Worked example: maximum gap near the Fermi level and defect formation energy of point defects in crystals that contain magnesium

A table of 15 point defects in crystals that contain magnesium is given below, with the maximum gap near the Fermi level and defect formation energy of each. These quantities were computed with PBEsol, and GPAW 26.7.0 was used for the calculations.

| crystal | crystal structure | defect | max. gap near the Fermi level (eV) | defect formation energy (eV) |
|---|---|---|---|---|
| MgSe | rock salt | O interstitial, cell of 33 atoms | 1.804 | −1.055 |
| MgZn5O6 | P3m1 | O vacancy (site 2 of 6), cell of 35 atoms | 1.314 | 3.833 |
| MgZnSe2 | Cm | Se vacancy (next to 4 Zn), +0.8% biaxial strain in the (10-10) plane, cell of 31 atoms | 1.343 | 3.567 |
| MgSiN2 | P3m1 | Si-on-Mg antisite, cell of 36 atoms | 1.682 | 1.543 |
| MgZnTe2 | P3m1 | Te vacancy (next to 3 Mg and 1 Zn), cell of 35 atoms | 1.144 | 2.900 |
| MgSiP2 | I-42d | Si vacancy, cell of 31 atoms | 0.990 | 3.753 |
| MgSc2O4 | spinel | O vacancy, cell of 27 atoms | 2.592 | 6.686 |
| MgZn3O4 | P3m1 | O vacancy (site 3 of 4), cell of 31 atoms | 0.922 | 5.294 |
| Mg2GeSnO6 | R3 | O vacancy (site 2 of 2), cell of 39 atoms | 2.097 | 4.842 |
| Mg3ZnO4 | Pm-3m | Mg vacancy, cell of 31 atoms | 2.522 | 7.620 |
| ScAlMgO4 | R3m | Al-on-Sc antisite, cell of 28 atoms | 3.609 | 2.193 |
| Mg3Zn2O5 | C2/m | Mg-on-Zn antisite, cell of 30 atoms | 2.760 | −2.809 |
| MgZn2O3 | I-4m2 | O vacancy (next to 4 Zn), cell of 29 atoms | 2.271 | 3.787 |
| MgSn2Br6 | P-31m | Mg-on-Sn antisite, cell of 27 atoms | 1.827 | −2.086 |
| Li6MgCl8 | Fm-3m | Cl vacancy (6-fold site), cell of 29 atoms | 3.741 | 4.627 |

For the Cl vacancy in Li6MgCl8, the maximum gap near the Fermi level is largest in the table, at 3.741 eV. For the O vacancy in MgZn3O4, it is smallest, at 0.922 eV. No clear relation between maximum gap near the Fermi level and defect formation energy can be seen in this table. Neutral defects are assumed, and the defect energies are calculated for atoms exchanged with the pure elements.